Calculations with WC in GPAW were carried out for 7 crystals that contain copper, and the resulting volume per atom and minimum direct gap are collected below. The mean atomic mass is not a result of the calculations but follows from the formula.

```
crystal     structure  mean atomic mass (u)  volume per atom (Å³)  minimum direct gap (eV)
Cu2CN2         I4/mmm                  33.4                12.010                      1.3
Cu2O            Pn-3m                  47.7                12.777                      0.5
InCuO2           R-3m                  52.6                13.664                      0.7
Cu2SiS3        Cmc2_1                  41.9                17.233                      1.4
TaCu3S4         P-43m                  62.5                20.291                      2.3
Na2Cu2TeSe       P4mm                  63.3                20.420                      0.2
CuI          wurtzite                  95.2                26.684                      1.2
```

The largest volume per atom in the table is found for CuI (26.684 Å³), the smallest for Cu2CN2 (12.010 Å³). A general tendency is seen: as the volume per atom becomes larger, the mean atomic mass mostly becomes higher too. The tendency does not hold for Cu2SiS3 compared with Cu2O. With volume per atom values of 17.233 Å³ and 12.777 Å³, their mean atomic masses are 41.9 u and 47.7 u, so the mean atomic mass of Cu2SiS3 is lower.